Comparing transverse speed of sound, lattice parameter a, elastic constant C33 and estimated Vickers hardness across crystals of space group P3m1 that contain phosphorus

To get a feel for how such data can be read, we start from a table of 12 crystals of space group P3m1 that contain phosphorus. Their transverse speed of sound, lattice parameter a, elastic constant C33 and estimated Vickers hardness were calculated with PET-MAD-S 1.6 in UPET.

```json
[
  {"crystal": "In3SbP2", "transverse speed of sound (km/s)": 2.236, "a (Å)": 4.30, "C33 (GPa)": 106.8, "estimated Vickers hardness (GPa)": 3.87},
  {"crystal": "In3As2P", "transverse speed of sound (km/s)": 2.202, "a (Å)": 4.27, "C33 (GPa)": 107.0, "estimated Vickers hardness (GPa)": 3.87},
  {"crystal": "Al8Sb3As2P3", "transverse speed of sound (km/s)": 3.189, "a (Å)": 4.07, "C33 (GPa)": 141.7, "estimated Vickers hardness (GPa)": 5.40},
  {"crystal": "Al3SbP2", "transverse speed of sound (km/s)": 3.407, "a (Å)": 4.02, "C33 (GPa)": 141.8, "estimated Vickers hardness (GPa)": 5.52},
  {"crystal": "Ga2InAsP2", "transverse speed of sound (km/s)": 2.852, "a (Å)": 4.00, "C33 (GPa)": 147.7, "estimated Vickers hardness (GPa)": 5.82},
  {"crystal": "AlGa2SbP2", "transverse speed of sound (km/s)": 3.062, "a (Å)": 4.01, "C33 (GPa)": 141.7, "estimated Vickers hardness (GPa)": 5.96},
  {"crystal": "InBSbP", "transverse speed of sound (km/s)": 2.806, "a (Å)": 3.88, "C33 (GPa)": 195.6, "estimated Vickers hardness (GPa)": 6.33},
  {"crystal": "AlGa2As2P", "transverse speed of sound (km/s)": 3.118, "a (Å)": 3.96, "C33 (GPa)": 143.1, "estimated Vickers hardness (GPa)": 6.41},
  {"crystal": "Al2GaP3", "transverse speed of sound (km/s)": 4.039, "a (Å)": 3.87, "C33 (GPa)": 163.5, "estimated Vickers hardness (GPa)": 7.23},
  {"crystal": "AlBSbP", "transverse speed of sound (km/s)": 3.708, "a (Å)": 3.77, "C33 (GPa)": 217.5, "estimated Vickers hardness (GPa)": 8.41},
  {"crystal": "GaBP2", "transverse speed of sound (km/s)": 4.636, "a (Å)": 3.50, "C33 (GPa)": 305.9, "estimated Vickers hardness (GPa)": 12.21},
  {"crystal": "AlB3AsP3", "transverse speed of sound (km/s)": 5.288, "a (Å)": 3.37, "C33 (GPa)": 334.5, "estimated Vickers hardness (GPa)": 14.11}
]
```

As a rule of thumb for this table, a higher estimated Vickers hardness mostly comes with a smaller lattice parameter a, even if not every pair of crystals follows it. An exception can be found in AlGa2SbP2 and Ga2InAsP2. With 5.96 GPa, AlGa2SbP2 has a higher estimated Vickers hardness than Ga2InAsP2 with 5.82 GPa, yet its lattice parameter a (4.01 Å) is larger than the lattice parameter a of Ga2InAsP2 (4.00 Å). It can also help to split the table into groups. The 4 crystals that contain boron have a mean lattice parameter a of 3.63 Å, while the rest have a mean of 4.06 Å. If we sort the table by lattice parameter a, In3SbP2 comes out on top with 4.30 Å, and AlB3AsP3 sits at the bottom with 3.37 Å.